For 7 crystals of space group Fm-3m, Fermi velocity and density of states near the Fermi level were calculated with vdW-DF-C09, using SIESTA. The crystal structures were relaxed beforehand with PBEsol. The mean atomic mass follows directly from the composition and was not calculated.

<table>
<tr><th>crystal</th><th>mean Fermi velocity (×10⁵ m/s)</th><th>DOS within 0.2 eV of the Fermi level (states/eV per atom)</th><th>mean atomic mass (u)</th></tr>
<tr><td>AlRu3</td><td>2.121</td><td>1.0</td><td>82.55</td></tr>
<tr><td>Mn3Ga</td><td>1.561</td><td>1.4</td><td>58.63</td></tr>
<tr><td>AlAg3</td><td>13.544</td><td>0.3</td><td>87.65</td></tr>
<tr><td>GaOs3</td><td>2.914</td><td>1.0</td><td>160.10</td></tr>
<tr><td>AlCu3</td><td>11.914</td><td>0.3</td><td>54.41</td></tr>
<tr><td>GaRu3</td><td>2.264</td><td>0.9</td><td>93.23</td></tr>
<tr><td>GaFe3</td><td>2.608</td><td>0.8</td><td>59.31</td></tr>
</table>

The highest Fermi velocity belongs to AlAg3 (13.544 ×10⁵ m/s), the lowest to Mn3Ga (1.561 ×10⁵ m/s). A lower Fermi velocity is mostly found in crystals whose density of states near the Fermi level is higher.

An exception: GaOs3 has a higher density of states near the Fermi level than GaRu3 (1.0 states/eV per atom against 0.9 states/eV per atom), while its Fermi velocity is higher (2.914 ×10⁵ m/s against 2.264 ×10⁵ m/s). Averaged over the 4 crystals that contain gallium, the Fermi velocity is 2.337 ×10⁵ m/s. The remaining crystals average 9.193 ×10⁵ m/s.